The work function, mean nearest-neighbour distance and density of states near the Fermi level of 9 films that contain aluminium appear in the table that follows. They come from calculations with PBEsol, carried out in VASP.

```
crystal          crystal structure                     film  work function (eV)  mean nearest-neighbour distance (Å)  DOS within 0.2 eV of the Fermi level (states/eV per atom)
LiAl2Rh(110)               Heusler                    8.5 Å               3.851                                2.558                                                       0.44
Ta3Al2Si(110)                    –  12 Å, Si at the surface               3.849                                2.752                                                       0.56
AlCo(110)                CsCl type                    6.0 Å               4.901                                2.415                                                       0.86
MgAl2Si2(11-20)                  –   8 Å, Al at the surface               4.281                                2.540                                                       0.13
AlCoNi(11-20)                 P3m1                    5.2 Å               4.378                                2.360                                                       1.10
AlCu(10-10)                      –   7 Å, Cu at the surface               4.332                                2.474                                                       0.29
Al4Co3(010)                     Cm                    6.8 Å               4.154                                2.354                                                       1.08
AlB2As3(001)                     –    8 Å, B at the surface               5.443                                2.303                                                       0.55
Al4Ni3Pt(100)                 Cmmm                    8.7 Å               4.265                                2.462                                                       0.50
```

No crystal in the table exceeds the mean nearest-neighbour distance of Ta3Al2Si(110), which is 2.752 Å, and none falls below that of AlB2As3(001), which is 2.303 Å. Crystals with a larger work function tend, on the whole, to have a smaller mean nearest-neighbour distance. Compare AlCu(10-10) with Al4Co3(010): AlCu(10-10) has the larger work function, 4.332 eV as against 4.154 eV, and yet its mean nearest-neighbour distance (2.474 Å) is larger than that of Al4Co3(010) (2.354 Å).